For 13 crystals that contain aluminium, the band gap and volume per atom were calculated with PBE in the unnamed plane-wave code, and the results are collected in the following table.

```
crystal     structure  band gap (eV)  volume per atom (Å³)
Al2BN3           P3m1          3.102                   9.1
Al2SiGeO7          Cm          3.488                  10.8
YAl2N3           Immm          1.382                  10.8
AlAgO2       P6_3/mmc          1.443                  11.4
Al2SiSnO7          Cm          2.877                  11.5
Al2CoNi        P4/mmm          0.000                  11.9
Al2Fe2Co         C2/m          0.000                  12.4
AlCu2Au       Heusler          0.000                  14.2
AlGa2InPN3         Pm          0.000                  14.6
Al3Cu2          P-3m1          0.000                  15.0
TiAl2          I4/mmm          0.000                  16.3
AlInB2Sb4       P-4m2          0.000                  25.2
AlInAs2         F-43m          0.451                  26.4
```

- The band gap tends to be smaller where the volume per atom is larger.
- The tendency does not hold for AlInAs2 and Al2CoNi. Here AlInAs2 has the larger volume per atom (26.4 Å³, against 11.9 Å³ for Al2CoNi), but its band gap, 0.451 eV, is larger than the 0.000 eV found for Al2CoNi.
- The crystals AlAgO2 and Al2SiSnO7 have nearly the same volume per atom (11.4 Å³ and 11.5 Å³), yet their band gaps differ clearly (1.443 eV and 2.877 eV).

A band gap calculated with PBE is usually smaller than the measured one. Volumes obtained with PBE are usually slightly larger than the measured ones, so the densities come out slightly too low. The calculations do not establish that every one of these crystals can be made, and a number of them exist only on paper.